Formation energy, longitudinal speed of sound and heat capacity at 300 K of crystals of space group P-4m2

The table below lists the formation energy, longitudinal speed of sound and heat capacity at 300 K of 14 crystals of space group P-4m2, calculated with PET-OMAD-S in UPET.

\begin{tabular}{lrrr}
\hline
crystal & formation energy (eV/atom) & longitudinal speed of sound (km/s) & isobaric heat capacity at 300 K (J/(K·mol of atoms)) \\
\hline
GeSnPb2 & 0.2178 & 2.8 & 24.34 \\
Zn4Te3Se & -0.4573 & 3.8 & 24.21 \\
GaInSb2 & -0.0866 & 3.6 & 24.04 \\
Ga2SbAs & -0.1950 & 4.2 & 23.72 \\
GaInAs2 & -0.2364 & 4.2 & 23.68 \\
GaInP2 & -0.2815 & 5.1 & 22.43 \\
Si2GeSn & 0.1033 & 5.2 & 22.13 \\
Si5Sn3 & 0.1358 & 5.1 & 22.00 \\
BeHgS2 & -0.5794 & 4.4 & 21.40 \\
SiGe2C & 0.4550 & 6.5 & 19.91 \\
YGaN2 & -0.9253 & 5.7 & 19.68 \\
InBN2 & -0.0993 & 7.6 & 16.18 \\
B2AsN & 0.0029 & 8.7 & 15.39 \\
GaBN2 & -0.6653 & 9.5 & 14.27 \\
\hline
\end{tabular}

In most cases, a crystal with a higher longitudinal speed of sound has a lower heat capacity at 300 K, though this should be read as a tendency rather than a strict rule. Looking closely, Si2GeSn and BeHgS2 do not fit the pattern. The longitudinal speed of sound is 5.2 km/s for Si2GeSn and 4.4 km/s for BeHgS2, while the heat capacity at 300 K is 22.13 J/(K·mol of atoms) for Si2GeSn and 21.40 J/(K·mol of atoms) for BeHgS2, so the heat capacity at 300 K of Si2GeSn is higher. Along GaInP2 22.43 J/(K·mol of atoms), GaInAs2 23.68 J/(K·mol of atoms), GaInSb2 24.04 J/(K·mol of atoms), where only one element changes and it descends its group, the heat capacity at 300 K increases at every step. Splitting the table into the 3 crystals that contain boron and those that do not, we find mean values of the heat capacity at 300 K of 15.28 J/(K·mol of atoms) and 22.50 J/(K·mol of atoms) respectively.